### Zinc-doped crystals: calculated change in volume per atom, density of states near the Fermi level and distance to the site's neighbours

The table below lists the change in volume per atom, density of states near the Fermi level and distance to the site's neighbours of 13 zinc-doped crystals, all of which were calculated with PBEsol in the unnamed code.

| crystal | crystal structure | defect | change in volume (%) | DOS within 0.4 eV of the Fermi level (states/eV per atom) | mean distance to neighbours (Å) |
|---|---|---|---|---|---|
| Co3Ni2Si10 | C2/m | Zn-doped, cell of 45 atoms | 0.5 | 0.25 | 2.41 |
| Al5NiCu2Ag2 | Cm | Zn-doped, cell of 30 atoms | -0.3 | 0.26 | 2.59 |
| Ga5Pd | I4/mcm | Zn-doped, cell of 24 atoms | -0.7 | 0.26 | 2.51 |
| MgSi | P-1 | Zn-doped, cell of 36 atoms | -0.7 | 0.28 | 2.75 |
| AlPd | P2_13 | Zn-doped, cell of 32 atoms | 0.0 | 0.30 | 2.63 |
| CdSe | rock salt | Zn-doped, cell of 32 atoms | -0.2 | 0.32 | 2.77 |
| AuSn | NiAs type | Zn-doped, cell of 32 atoms | -0.3 | 0.33 | 2.81 |
| Al4NiPtIrRu | Pmmm | Zn-doped, cell of 32 atoms | 0.2 | 0.35 | 2.78 |
| Mg2Ga3Ru | R-3m | Zn-doped, cell of 24 atoms | -0.4 | 0.39 | 2.80 |
| TiGe2 | Fddd | Zn-doped, cell of 36 atoms | 0.1 | 0.42 | 2.75 |
| Ti2SiGe | Pm | Zn-doped, cell of 32 atoms | 0.4 | 0.59 | 2.75 |
| CuPt7 | Fm-3m | Zn-doped, cell of 32 atoms | 0.3 | 1.09 | 2.75 |
| Ni7Au | Fm-3m | Zn-doped, cell of 32 atoms | -1.5 | 1.48 | 2.46 |

Among these crystals, Zn-doped Co3Ni2Si10 has the largest change in volume per atom, at 0.5 %, while Zn-doped Ni7Au has the smallest, at -1.5 %. As far as this table shows, the change in volume per atom and the density of states near the Fermi level vary independently of each other.